# Crystals of space group P-3m1 that contain oxygen: computed maximum zone-centre phonon frequency without LO shift and mean nearest-neighbour distance

The following maximum zone-centre phonon frequency without LO shift and mean nearest-neighbour distance of 9 crystals of space group P-3m1 that contain oxygen were calculated with VASP 6.6.1 at the PBEsol level.

```
crystal    max. phonon at Γ, no LO shift (cm⁻¹)  mean nearest-neighbour distance (Å)
K3Cr2CuO8                                 973.3                               1.9113
Hf2CO                                     652.5                               2.2555
Sb2O3                                     445.8                               2.2553
La2O3                                     438.9                               2.4176
Al2O3                                     713.8                               1.8622
W2MoO9                                   1033.2                               1.8988
BaSr2O3                                   423.9                               2.6089
YIn2BiO6                                  610.4                               2.1578
LaYO3                                     543.8                               2.3327
```

As a rule, though not strictly, the mean nearest-neighbour distance falls as the maximum zone-centre phonon frequency without LO shift rises in this table. K3Cr2CuO8 and Al2O3 go against this tendency: K3Cr2CuO8 has the higher maximum zone-centre phonon frequency without LO shift (973.3 cm⁻¹ against 713.8 cm⁻¹), yet its mean nearest-neighbour distance is larger (1.9113 Å against 1.8622 Å). Among these crystals, the highest maximum zone-centre phonon frequency without LO shift belongs to W2MoO9 and the lowest maximum zone-centre phonon frequency without LO shift to BaSr2O3.